For 9 single layers that contain oxygen, the table gives the energy above the bulk and mean nearest-neighbour distance, all calculated in MACE 0.3.16 at the MACE-MPA-0+D3(BJ) level.

| crystal | energy above the bulk (J/m²) | mean nearest-neighbour distance (Å) |
|---|---|---|
| CrTeO6 | 0.192 | 1.7412 |
| Al2Si4O11 | 0.229 | 1.6412 |
| Au2SO4 | 0.233 | 1.6628 |
| TaVO5 | 0.358 | 1.8069 |
| Li2TeO3 | 0.376 | 1.8917 |
| K2Pb3C3O9F2 | 0.396 | 1.7065 |
| LaBiS2O | 0.803 | 2.5041 |
| Ti2CO2 | 0.974 | 1.9039 |
| ScAlO3 | 1.050 | 1.8623 |

Crystals with a higher energy above the bulk tend to have a larger mean nearest-neighbour distance as well. Not every pair fits. The energy above the bulk of Au2SO4 is higher than that of CrTeO6 (0.233 J/m² against 0.192 J/m²), and still the mean nearest-neighbour distance of Au2SO4 is smaller (1.6628 Å against 1.7412 Å). The energy above the bulk ranges from 0.192 J/m² for CrTeO6 up to 1.050 J/m² for ScAlO3.